**Results for crystals of three elements: band gaps**

The following 9 crystals of three elements were calculated with HSE06@PBE in GPAW 26.7.0. The table gives their band gaps. All structures had previously been relaxed with PBEsol. No calculation is needed for the mean atomic mass, which is fixed by the formula.

```
crystal,structure,band gap (eV),mean atomic mass (u)
BaHf2O5,C2/m,5.32,72
AlB3P4,P-43m,1.63,23
BaSrTe2,P4/mmm,2.22,120
Cd3HgTe4,P-43m,1.06,131
In2SbCl,Pmn2_1,0.48,97
Li8ZrO6,R-3,7.00,16
Mg3NF3,Pm-3m,5.20,21
Mg8SeS7,P3m1,3.72,31
Ag2SnBr6,Fm-3m,1.57,90
```

In general, a higher mean atomic mass goes with a smaller band gap in this table. Compare BaHf2O5 and AlB3P4: the mean atomic mass is 72 u for BaHf2O5 and 23 u for AlB3P4, so BaHf2O5 has the higher mean atomic mass. Its band gap is nevertheless larger, at 5.32 eV against 1.63 eV.